## Band gaps of crystals that contain oxygen

For 7 crystals that contain oxygen we have calculated the band gaps with SCAN, using VASP, and the results are collected in the following table. All crystal structures were first relaxed with a different method, namely PBE, and then used in these calculations. Unlike the other columns, the mean atomic mass is not calculated but follows from the formula alone.

```
crystal	structure	mean atomic mass (u)	band gap (eV)
KScNb2O6	P4/mmm	36.6	0.00
Bi4TeSO4	P4/mmm	106.0	0.00
TaSbO5	Cmmm	54.7	0.53
SrTiO3	P4mm	36.7	2.25
ZrHfO4	Cmmm	55.6	4.05
SrHfO3	cubic perovskite	62.8	4.18
Sr2TaGaO6	C2/m	52.2	4.46
```

Taking the 3 crystals that contain strontium on their own, we find a mean band gap of 3.63 eV. For the remaining crystals the mean is 1.15 eV. The band gap and the mean atomic mass do not appear to be related in any clear way for these crystals.